### A table of maximum atomic spin moment and gap between filled and empty levels for point defects in crystals that contain oxygen

Listed in the table are the maximum atomic spin moment and gap between filled and empty levels of 7 point defects in crystals that contain oxygen, computed with PBE using the SIESTA code. Keep in mind that a different method, PBEsol, was used to relax the crystal structures before these calculations were done.

| crystal | crystal structure | defect | max. spin moment of an atom (μB) | gap between filled and empty levels (eV) |
|---|---|---|---|---|
| Li2TaNbO6 | R3 | Li-on-Nb antisite, cell of 40 atoms | 0.9 | 0.00 |
| WMoO6 | P4mm | 8.33% N | 0.6 | 0.00 |
| Hf2SiGeO8 | I-4m2 | Ta-doped, cell of 48 atoms | 0.6 | 0.10 |
| LiNbO3 | C2/m | Co-doped, cell of 30 atoms | 2.1 | 0.36 |
| NaNO2 | Imm2 | Se-doped, cell of 32 atoms | 0.5 | 0.57 |
| Ta2O5 | Cmmm | 10% N, +0.8% biaxial strain in the (001) plane | 0.6 | 0.95 |
| CrGaO3 | R32 | F interstitial, cell of 41 atoms | 2.6 | 0.95 |

In this table the maximum atomic spin moment and the gap between filled and empty levels show no clear relation to each other.